### Crystals that contain lead: calculated elastic constant C12, formation energy and elastic constant C13

For 14 crystals that contain lead, the elastic constant C12, formation energy and elastic constant C13 listed here were calculated with PET-OMat-S, using UPET.

```
crystal,structure,C12 (GPa),formation energy (eV/atom),C13 (GPa)
LaOs3Pb2,P6/mmm,103.2,0.595,120.40
Si3Ge3PbC,R3m,61.1,0.367,46.05
Si2Pb,P3m1,31.0,0.269,24.63
V3Mn3Pb2,P-6m2,54.3,0.258,67.65
Al7Pb,P4/mmm,45.0,0.162,45.26
LaTiPb4,P6/mmm,66.2,0.013,20.03
Li6CoPb2,P-62m,22.2,-0.013,2.55
ScTaPd2Pb2,R3m,81.6,-0.267,75.20
Zr10Pb7,P-31m,63.5,-0.271,52.34
MnFePb4Te2Se4,P3m1,30.9,-0.316,37.93
GePb3S4,P4/mmm,56.5,-0.426,17.40
CdPbSe2,P6_3mc,29.0,-0.513,17.14
Be3PbSe2S2,R3m,36.9,-0.686,28.08
Cs2CdPbBr5Cl,P4/mmm,22.7,-1.440,10.43
```

In general, a higher elastic constant C12 goes together with a higher elastic constant C13, though not in every case. For LaTiPb4, the elastic constant C12 of 66.2 GPa exceeds the 54.3 GPa of V3Mn3Pb2, yet its elastic constant C13 is lower, 20.03 GPa against 67.65 GPa, contrary to the trend.

A further exception is found for GePb3S4 and MnFePb4Te2Se4. GePb3S4 has the higher elastic constant C12 (56.5 GPa against 30.9 GPa), yet its elastic constant C13 of 17.40 GPa is lower than the 37.93 GPa of MnFePb4Te2Se4. With 103.2 GPa, LaOs3Pb2 has the highest elastic constant C12 in the table, and Li6CoPb2 has the lowest, at 22.2 GPa.